Crystals of three elements, with entropy at 298 K, elastic constant C12 and elastic constant C44

This table holds calculated entropy at 298 K, elastic constant C12 and elastic constant C44 for 14 crystals of three elements. The method is PET-OMAD-S, and the program is UPET.

```
crystal                entropy at 298 K (J/(K·mol of atoms))  C12 (GPa)  C44 (GPa)
RbBiS2 (R-3m)                                             41       19.2         26
Cs2PtC2 (P-3m1)                                           41       20.4          3
LiAlSn (half-Heusler)                                     31       29.8         34
Ga3InP4 (P-4m2)                                           29       31.0         50
AlInAs2 (R3m)                                             34       40.3         25
MgZn2Se3 (P3m1)                                           36       40.4         18
MgZnSe2 (P3m1)                                            36       43.6         14
MgNiSb (half-Heusler)                                     31       55.8         47
ScInAg2 (Heusler)                                         42       85.6         62
LuInPd2 (Heusler)                                         45      104.1         49
TiTaN2 (P-3m1)                                            19      145.6        164
ZrSiO4 (I4_1/a)                                           13      187.0         91
TaCo2Ru (P4/mmm)                                          30      233.2        177
TaNbC2 (P4/mmm)                                           22      264.6        100
```

The elastic constant C12 ranges from 19.2 GPa for RbBiS2 up to 264.6 GPa for TaNbC2. Crystals with a higher elastic constant C44 mostly have a higher elastic constant C12 too. Compare LiAlSn and MgZnSe2. The elastic constant C44 of LiAlSn is higher, 34 GPa against 14 GPa, but its elastic constant C12 is lower: 29.8 GPa against 43.6 GPa. Of the crystals here, 3 contain tantalum. The elastic constant C12 averages 214.5 GPa among them and 59.7 GPa among the rest.